**Table of band gaps: crystals of space group Pmm2**

For 9 crystals of space group Pmm2, the band gaps given here were computed at the PBE level using Quantum ESPRESSO. The crystal structures used here had previously been relaxed with rev-vdW-DF2. Of the quantities listed, the mean atomic mass is the one determined by the formula and not by the calculations.

```
crystal    mean atomic mass (u)  band gap (eV)
B2PN                         17            1.3
B2AsN                        28            0.6
CrAlCl2O2                    30            1.1
NbSiSnC                      63            0.0
TaSn2BiO6                    72            1.6
TiSiTe2                      83            0.0
LaTaPb2O6                    83            1.9
TaPb2BiO6                    90            1.4
SiSnPbC                      92            0.0
```

The band gaps and mean atomic masses listed here do not follow each other in any evident way. Splitting the table by whether the crystals contain silicon gives mean band gaps of 0.0 eV for those 3 and 1.3 eV for the rest.